# Volume per atom and density calculated for crystals of space group Fd-3m

Listed here are 6 crystals of space group Fd-3m together with their volume per atom and density, which were obtained from PBE calculations in the unnamed code. As for the mean atomic mass, it is fixed by the formula and does not depend on the calculations.

| crystal | volume per atom (Å³) | density (g/cm³) | mean atomic mass (u) |
|---|---|---|---|
| Tl | 49.7 | 6.82 | 204.38 |
| RePb | 20.0 | 16.33 | 196.70 |
| KIr | 21.9 | 8.77 | 115.66 |
| CsSe | 38.1 | 4.62 | 105.94 |
| SiO2 | 17.3 | 1.92 | 20.03 |
| BO | 7.5 | 2.97 | 13.40 |

Crystals with a higher mean atomic mass tend to have a larger volume per atom as well. Compared with CsSe, RePb has a higher mean atomic mass (196.70 u vs. 105.94 u) and still a smaller volume per atom (20.0 Å³ vs. 38.1 Å³), contrary to the trend.

Volumes from PBE are usually slightly larger than measured, so the densities are slightly too low.